Calculated values of maximum shift of a host atom and outward shift of the neighbours across manganese vacancies

What follows is a table of maximum shift of a host atom and outward shift of the neighbours for 14 manganese vacancies, computed with the unnamed code at the PBEsol level.

```
crystal      crystal structure                                       defect  max. shift of a host atom (Å)  mean outward shift of neighbours (Å)
MnPt5P                  P4/mmm                 Mn vacancy, cell of 27 atoms                          0.031                                -0.015
MnCuSb                   I-4m2                 Mn vacancy, cell of 23 atoms                          0.034                                -0.033
Mn2NiAuSb2                 R3m   Mn vacancy (4-fold site), cell of 23 atoms                          0.057                                 0.020
Mn2PdIr                   C2/m                 Mn vacancy, cell of 31 atoms                          0.060                                -0.016
MnCoSb6                   C2/m                 Mn vacancy, cell of 31 atoms                          0.068                                -0.056
Ti3Mn8Al                  P3m1   Mn vacancy (site 1 of 4), cell of 35 atoms                          0.073                                -0.066
Mn3Ni2PtSb3               P3m1  Mn vacancy (next to 4 Ni), cell of 35 atoms                          0.077                                 0.075
Mn2Co2N                   Cmmm                 Mn vacancy, cell of 24 atoms                          0.082                                 0.065
Li2MnO3                   C2/m                 Mn vacancy, cell of 35 atoms                          0.193                                 0.175
VMnO4                     Cmmm                 Mn vacancy, cell of 23 atoms                          0.263                                 0.147
MnNiHO3                 Cmc2_1                 Mn vacancy, cell of 23 atoms                          0.264                                 0.146
MnCrO4                    Cmmm                 Mn vacancy, cell of 23 atoms                          0.270                                 0.208
MnCdSe2                     Cm                 Mn vacancy, cell of 31 atoms                          0.279                                -0.009
V2Mn2O7                   C2/m                 Mn vacancy, cell of 32 atoms                          0.644                                 0.358
```

- Of all entries, the Mn vacancy in V2Mn2O7 has the largest maximum shift of a host atom, at 0.644 Å, while the Mn vacancy in MnPt5P has the smallest maximum shift of a host atom, at 0.031 Å.
- Looking at the maximum shift of a host atom and the outward shift of the neighbours side by side, the two tend to increase together: a larger maximum shift of a host atom mostly comes with a larger outward shift of the neighbours.
- Set against the Mn vacancy in MnPt5P, the Mn vacancy in Ti3Mn8Al breaks the pattern: with 0.073 Å its maximum shift of a host atom is larger than the 0.031 Å of the Mn vacancy in MnPt5P, but with -0.066 Å its outward shift of the neighbours is smaller than the -0.015 Å of the Mn vacancy in MnPt5P.
- For the 5 crystals that contain oxygen, the mean maximum shift of a host atom comes to 0.327 Å, against 0.085 Å for the other entries.